This table holds 9 crystals that contain calcium. Each row gives the band gap and elastic constant C13, calculated with WC in SIESTA 5.4.2.

```
crystal             band gap (eV)  C13 (GPa)
CaLiSb (P4/nmm)             0.828      25.40
CaPbF4 (R-3m)               4.590      70.68
Ba2CaB2O6 (R-3m)            4.415      57.75
CaFeO2 (P4/mmm)             0.000      51.05
CaCdO2 (P4/mmm)             0.000       2.56
BaCa2PbSe (P4/mmm)          0.000       5.94
CaGaCuP2 (I-4m2)            0.000      38.59
CaMg2N2 (P-3m1)             2.000      51.36
CaCdPF (P4/nmm)             1.334      44.25
```

As a rule, a larger band gap comes with a higher elastic constant C13. The rule is a tendency, not a law. An exception is CaLiSb against CaFeO2. Its band gap is larger (0.828 eV against 0.000 eV), yet its elastic constant C13 is lower (25.40 GPa against 51.05 GPa).